Computed densities of states near the Fermi level for crystals of space group C2 that contain germanium

For 8 crystals of space group C2 that contain germanium, the table lists densities of states near the Fermi level. These are calculated values, obtained with rSCAN in GPAW. The crystal structures themselves come from an earlier relaxation with r2SCAN. Just to be clear, the mean atomic masses are not computed results but are simply derived from the formulae.

```
crystal,mean atomic mass (u),DOS within 0.2 eV of the Fermi level (states/eV per atom)
TiVSi2Ge2,50,0.344
ZrTiSi2Ge2,57,0.337
TiNbSi2Ge2,57,0.276
HfTiSi2Ge2,71,0.325
TiTaSi2Ge2,72,0.283
TiWSi2Ge2,72,0.310
ZrWSi2Ge2,79,0.204
HfWSi2Ge2,94,0.191
```

- The density of states near the Fermi level ranges from 0.191 states/eV per atom for HfWSi2Ge2 up to 0.344 states/eV per atom for TiVSi2Ge2.
- On the whole, crystals with a higher density of states near the Fermi level have a lower mean atomic mass, though not without exceptions.
- TiWSi2Ge2 has a higher density of states near the Fermi level than TiNbSi2Ge2 (0.310 states/eV per atom against 0.276 states/eV per atom), but its mean atomic mass, 72 u, is higher than that of TiNbSi2Ge2, 57 u.